For 6 crystals of space group P4mm that contain oxygen, the band gap and effective electron mass were calculated with r2SCAN+rVV10. The program used was VASP. The table below shows the results. The crystal structures were relaxed beforehand with a different method, rev-vdW-DF2. The mean atomic mass follows from the chemical formula alone, so it is not a calculated result.

| crystal | band gap (eV) | electron mass (mₑ) | mean atomic mass (u) |
|---|---|---|---|
| MgPbO2 | 2.0 | 0.558 | 65.9 |
| MgSnO2 | 1.9 | 0.519 | 43.8 |
| SrSnO2 | 1.3 | 0.497 | 59.6 |
| MgSn3O4 | 1.3 | 0.477 | 55.6 |
| MgGeSn4O6 | 0.8 | 0.365 | 55.6 |
| GeSnO2 | 0.9 | 0.279 | 55.8 |

When the crystals are compared by band gap, those with a larger band gap mostly also have a larger effective electron mass. Compare GeSnO2 and MgGeSn4O6. GeSnO2 has the larger band gap, 0.9 eV against 0.8 eV. Its effective electron mass, however, is smaller: 0.279 mₑ against 0.365 mₑ. The largest band gap in the table belongs to MgPbO2 (2.0 eV), and the smallest to MgGeSn4O6 (0.8 eV).